The table collects the calculated Sommerfeld coefficient and quasiparticle mass enhancement of 6 crystals with the zinc-blende structure, obtained with PBEsol+DMFT as implemented in w2dynamics 1.1.5 on the bands of Quantum ESPRESSO 7.5. The calculations were carried out on structures that had already been relaxed with r2SCAN. The DMFT results are for the paramagnetic state at 600 K. It should be kept in mind that the mean atomic mass follows from the formula and is not a calculated result.

| crystal | mean atomic mass (u) | Sommerfeld coefficient γ (mJ/(K²·mol of atoms)) | mass enhancement |
|---|---|---|---|
| MnN | 34 | 5.550 | 2.81 |
| NiN | 36 | 2.604 | 1.28 |
| CoN | 36 | 2.585 | 1.45 |
| CuS | 48 | 1.947 | 1.04 |
| TiN | 31 | 1.159 | 1.15 |
| PdGe | 90 | 1.067 | 1.01 |

Values of the Sommerfeld coefficient range from 1.067 mJ/(K²·mol of atoms) for PdGe to 5.550 mJ/(K²·mol of atoms) for MnN. A broad positive relation between quasiparticle mass enhancement and Sommerfeld coefficient is seen: the crystals with a larger quasiparticle mass enhancement mostly show a larger Sommerfeld coefficient. An exception to this tendency is provided by CoN and NiN: CoN has the larger quasiparticle mass enhancement of the two (1.45 against 1.28), yet its Sommerfeld coefficient (2.585 mJ/(K²·mol of atoms)) is smaller than that of NiN (2.604 mJ/(K²·mol of atoms)).